**Table of point defects in crystals that contain chlorine with computed defect formation energy and maximum gap near the Fermi level**

Here we have 10 point defects in crystals that contain chlorine. Their defect formation energy and maximum gap near the Fermi level were computed with r2SCAN, using the unnamed plane-wave code.

```
crystal        crystal structure                             defect  defect formation energy (eV)  max. gap near the Fermi level (eV)
K2BrClO6                     R3m       Cl vacancy, cell of 69 atoms                         1.644                                 2.1
Na3ClO                     Pm-3m        O vacancy, cell of 39 atoms                         5.451                                 1.5
Cs2InAgBr3Cl3               Fmm2  In interstitial, cell of 31 atoms                         1.624                                 0.7
ThCl4                   I4_1/amd       Th vacancy, cell of 29 atoms                         1.099                                 2.0
ThCs2Cl6                   P-3m1       Cs vacancy, cell of 26 atoms                         6.310                                 5.2
NaScNCl                      R3m        N vacancy, cell of 51 atoms                         4.666                                 1.8
Ag4Br3Cl                   Pm-3m   H interstitial, cell of 33 atoms                         1.737                                 1.4
LaBi2ClO4                 P4/mmm  Cl interstitial, cell of 33 atoms                         2.701                                 1.4
CsRbNi2Cl6                 P-6m2   F interstitial, cell of 31 atoms                        −0.318                                 1.4
SrCl2                   fluorite       Cl vacancy, cell of 23 atoms                         0.572                                 4.3
```

The defect formation energy and the maximum gap near the Fermi level appear to vary independently across this table.

We treat neutral defects only, with energies given for exchange of atoms with the pure elements.